### Calculated net spin moments per atom for crystals of space group C2

This table holds calculated values of net spin moments per atom for 14 crystals of space group C2. The calculations used r2SCAN and were run in VASP 6.6.1. All crystals entered the calculations in structures previously relaxed with PBE+U. No calculation was needed for the mean atomic mass, which follows from the formula. Calculations of this kind do not show whether all of these crystals can be made. Some exist only on paper.

| crystal | net moment per atom (μB) | mean atomic mass (u) |
|---|---|---|
| VAg4OsO6 | 0.35 | 64.05 |
| Ba2CoSO6 | 0.30 | 46.16 |
| VCuPbF7 | 0.29 | 45.47 |
| Sr3Ta2FeO9 | 0.27 | 54.97 |
| YGa4Fe3O12 | 0.25 | 36.37 |
| Ba4Fe8CoO17 | 0.23 | 44.23 |
| Fe11CuO16 | 0.15 | 33.35 |
| Sr3Ni2Ge4O14 | 0.09 | 38.90 |
| Li4MnRuO6 | 0.08 | 23.31 |
| Li6TiV2F18 | 0.07 | 19.75 |
| NaFeAs2O7 | 0.00 | 30.97 |
| Mn3NiAs2O9 | 0.00 | 34.49 |
| V2ZnCoO7 | 0.00 | 30.74 |
| BaFeNiF7 | 0.00 | 38.49 |

The 3 crystals that contain nickel have a mean net spin moment per atom of 0.03 μB, the others one of 0.18 μB. In most pairs of crystals, the one with the larger net spin moment per atom also has the higher mean atomic mass. An exception appears between Li4MnRuO6 (net spin moment per atom 0.08 μB, mean atomic mass 23.31 u) and Mn3NiAs2O9 (net spin moment per atom 0.00 μB, mean atomic mass 34.49 u). The net spin moment per atom is larger for Li4MnRuO6, but its mean atomic mass is lower.